Poisson's ratio, volume per atom and Grüneisen parameter of crystals that contain arsenic

Below are the Poisson's ratio, volume per atom and Grüneisen parameter of 7 crystals that contain arsenic, all computed with PBEsol using VASP 6.6.1.

| crystal | Poisson's ratio | volume per atom (Å³) | Grüneisen parameter at 300 K |
|---|---|---|---|
| ScCuAs2 (P4/nmm) | 0.27 | 16.403 | 1.83 |
| Ta4As3P (C2) | 0.26 | 16.669 | 1.49 |
| Ga2AsN (P-4m2) | 0.30 | 16.407 | 0.95 |
| Ga4As3N (P-43m) | 0.28 | 19.365 | 0.84 |
| BeSnAs2 (I-42d) | 0.24 | 21.968 | 0.65 |
| GaAlAs2 (P3m1) | 0.26 | 22.805 | 0.60 |
| ScGaAsP (R3m) | 0.44 | 24.133 | 0.17 |

In this table, Grüneisen parameter and Poisson's ratio show no clear relation. Mean Poisson's ratio: 0.32 for the 4 crystals that contain gallium, 0.26 for the others. The highest Poisson's ratio belongs to ScGaAsP at 0.44, the lowest Poisson's ratio to BeSnAs2 at 0.24.